### Crystals of space group C2: formation energy and band gap

The table below lists the formation energy and band gap of 15 crystals of space group C2, calculated with PBEsol in VASP 6.6.1. The mean atomic mass in the table is not a result of the calculations. It follows directly from the formula.

```
crystal         formation energy (eV/atom)  band gap (eV)  mean atomic mass (u)
KCrP2O7                              −2.26          1.774                  24.1
VCrP8                                −0.41          0.000                  35.1
YAlN2                                −1.42          1.853                  36.0
Mg2ZnCdO4                            −1.98          1.835                  36.3
AlInS2O                              −1.20          0.252                  44.4
Sc2In2P3F3                           −1.68          0.364                  46.9
Cu4SiSn3P8                           −0.04          0.000                  55.4
Nb4P4SeS3                            −0.91          0.000                  55.9
Lu3Y3Ta2O14                          −3.49          3.373                  62.6
Ge2Se3S                              −0.25          1.446                  69.0
Ga5Sb3N2                             −0.07          0.000                  74.2
Al2Ga2In2SbAs5                       −0.25          0.263                  76.6
Ga2In8As8PN                          −0.14          0.000                  85.1
TaAlAs                               −0.30          0.000                  94.3
CsRbGeI3Br3                          −1.12          0.000                 101.3
```

Crystals with a larger band gap mostly have a lower formation energy. This does not hold for Ge2Se3S and CsRbGeI3Br3. Although Ge2Se3S has a larger band gap, 1.446 eV against 0.000 eV, its formation energy of −0.25 eV/atom is higher than the −1.12 eV/atom of CsRbGeI3Br3.